## Computed minimum direct gaps of crystals that contain silicon

We calculated minimum direct gaps for 11 crystals that contain silicon. The runs used LDA in GPAW with local orbitals. Results are in the table. Before these calculations, the structures were relaxed with PBEsol. Mean atomic mass is included for reference. It is derived from the formula alone.

```
crystal       structure  mean atomic mass (u)  minimum direct gap (eV)
BeSiN2           Pna2_1                 16.28                    5.552
SiGeN2O              Cm                 28.95                    3.939
Si2SnO6            C222                 30.10                    3.200
HfSi5N8            R-3m                 30.78                    1.582
Zr2SiGeO8          Cmm2                 34.26                    2.266
SnSiO4             Cmmm                 35.13                    1.829
SiGeSn2O8          Cmm2                 38.84                    1.191
MgAg2SiO4           I-4                 41.52                    0.936
HfSiO4             Cmmm                 45.10                    1.525
Hf2SiGeO8          Cmm2                 48.81                    2.464
ScAuSi     half-Heusler                 90.00                    1.574
```

The trend is negative. Crystals whose mean atomic mass is higher usually show a smaller minimum direct gap. Compare Hf2SiGeO8 and HfSi5N8. Mean atomic mass: 48.81 u and 30.78 u. Minimum direct gap: 2.464 eV and 1.582 eV. So Hf2SiGeO8 has the higher mean atomic mass but the larger minimum direct gap.